Using VASP, the band gap and lattice parameter b were calculated at the PBE level for 7 crystals of space group Pnma that contain copper, and the values are summarised in the following table. Band gaps calculated with PBE are usually smaller than measured ones.

| crystal | band gap (eV) | b (Å) |
|---|---|---|
| YCu | 0.00 | 4.498 |
| CuSbSe2 | 0.54 | 4.046 |
| CuAgS | 0.55 | 4.025 |
| CuBiS2 | 0.51 | 3.956 |
| MgCuP | 0.00 | 3.852 |
| CuSbS2 | 0.78 | 3.834 |
| CuAsS | 0.00 | 3.830 |

Averaged over the 4 crystals that contain sulfur, the band gap is 0.46 eV. For the other crystals the mean is 0.18 eV. For the crystals in the table, the band gap and the lattice parameter b appear to be unrelated.